# Band gaps of crystals that contain caesium: calculated values

The table lists the band gaps of 11 crystals that contain caesium, as calculated with PBE in SIESTA. All calculations were performed on structures previously relaxed with r2SCAN. It should be kept in mind that the mean atomic mass is given by the formula alone.

| crystal | structure | band gap (eV) | mean atomic mass (u) |
|---|---|---|---|
| CsScHf2O6 | Amm2 | 3.4 | 63 |
| CsGeCl3 | R3m | 2.0 | 62 |
| Cs2PdC2 | P-3m1 | 1.8 | 79 |
| Cs4PdPtC4 | P-3m1 | 1.6 | 88 |
| Cs2S3 | Cmc2_1 | 1.4 | 72 |
| CsScNb2O7 | P4/mmm | 1.0 | 43 |
| CsTaTe3 | P6_3/mmc | 0.0 | 139 |
| Cs2ScAuI6 | P4/mmm | 0.0 | 127 |
| Cs2LuAuI6 | P4/mmm | 0.0 | 140 |
| Cs2GaAuI6 | P4/mmm | 0.0 | 129 |
| Cs2AlAuI6 | P4/mmm | 0.0 | 125 |

Where the band gap is larger, the mean atomic mass is mostly lower. An exception is found in Cs2PdC2 and CsScNb2O7: the band gap of Cs2PdC2 is larger (1.8 eV against 1.0 eV), yet its mean atomic mass is higher (79 u against 43 u). Band gaps calculated with PBE are usually smaller than measured ones.